Calculated ionisation energy and maximum atomic spin moment of films that contain fluorine

The values in the table below are the ionisation energy and maximum atomic spin moment of 12 films that contain fluorine, calculated with PBEsol using VASP.

| crystal | crystal structure | film | ionisation energy (eV) | max. spin moment of an atom (μB) |
|---|---|---|---|---|
| K2MnF4(001) | I4/mmm | 13.1 Å | 2.067 | 4.54 |
| TiInF4(110) | P-43m | 7.2 Å | 2.934 | 0.86 |
| AmRbO2F2(11-20) | R-3m | 4.2 Å | 3.515 | 4.28 |
| Li2MnO2F(010) | Cc | 13.1 Å | 4.028 | 3.61 |
| AlFeF5(100) | Immm | 7.2 Å | 4.661 | 3.67 |
| Na2CuF4(010) | P2_1/c | 13.8 Å | 5.291 | 0.69 |
| CdCoF4(010) | Cmmm | 6.9 Å | 5.508 | 2.67 |
| Cs2NaFeF6(110) | Fm-3m | 6.1 Å | 5.734 | 4.13 |
| BaNiF4(010) | Cmc2_1 | 14.4 Å | 5.780 | 1.68 |
| CoF2(100) | rutile | 6.9 Å | 5.856 | 2.69 |
| MnZnCl2F2(100) | Cmmm | 13.6 Å | 6.288 | 4.42 |
| NaCoF4(010) | Cmmm | 14.2 Å | 7.376 | 3.09 |

No crystal in the table has a maximum atomic spin moment above that of K2MnF4(001), which is 4.54 μB, or below that of Na2CuF4(010), which is 0.69 μB. I looked for a link between the ionisation energy and the maximum atomic spin moment, but within this table there is none that stands out. The 3 crystals that contain manganese have a mean maximum atomic spin moment of 4.19 μB, while the others average 2.64 μB.